For 10 crystals of space group P31m that contain phosphorus, estimated Vickers hardness, longitudinal speed of sound and lattice parameter c were computed with UPET at the PET-OMat-S level and are collected below.

```
crystal        estimated Vickers hardness (GPa)  longitudinal speed of sound (km/s)  c (Å)
GaIn5As3P3                                  4.4                                 4.3   6.96
Ga6Sb3AsP2                                  4.7                                 4.4   6.88
Al2In3BSb3P3                                4.9                                 4.7   6.85
Al2GaIn3As3P3                               4.9                                 4.9   6.81
Ga5InAs3P3                                  5.7                                 4.9   6.62
Ga6P5N                                      8.2                                 6.1   6.20
Al6P5N                                      7.6                                 8.1   6.13
Al5GaP2N4                                  11.5                                 8.4   5.50
B6As2PN3                                   17.5                                 9.0   5.00
B6AsP2N3                                   22.1                                10.4   4.94
```

We find the lowest longitudinal speed of sound for GaIn5As3P3, 4.3 km/s, and the highest for B6AsP2N3, 10.4 km/s. Where the lattice parameter c is larger, the longitudinal speed of sound is usually lower. Among the 5 crystals that contain nitrogen, the mean longitudinal speed of sound is 8.4 km/s. For all others it is 4.6 km/s.